Listed here are 9 films with (110) faces and their density of states near the Fermi level and work function, each value calculated by Quantum ESPRESSO 7.5 with AM05. Geometries come from an earlier relaxation with PBE.

| crystal | crystal structure | film | DOS within 0.2 eV of the Fermi level (states/eV per atom) | work function (eV) |
|---|---|---|---|---|
| AlGeAsSe(110) | P4/mmm | 16.4 Å | 0.20 | 4.1 |
| In2B5N7(110) | – | 9 Å, In at the surface | 0.23 | 4.0 |
| AlPt(110) | P4/mmm | 13.7 Å | 0.33 | 4.8 |
| Au(110) | bcc | 4.7 Å | 0.35 | 5.4 |
| NiPtSi(110) | I-4m2 | 9.8 Å | 0.46 | 5.0 |
| AlNi(110) | – | 12 Å, Al at the surface | 0.49 | 4.8 |
| PdBiSb(110) | P-1 | 9.4 Å | 0.51 | 3.8 |
| Al2Ni3Cu(110) | – | 12 Å, Cu at the surface | 0.55 | 4.8 |
| CoPtMo2Si2(110) | – | 8 Å, Pt at the surface | 0.63 | 4.7 |

Sorting by work function gives no clear trend in density of states near the Fermi level. Work function spans from 3.8 eV for PdBiSb(110) to 5.4 eV for Au(110).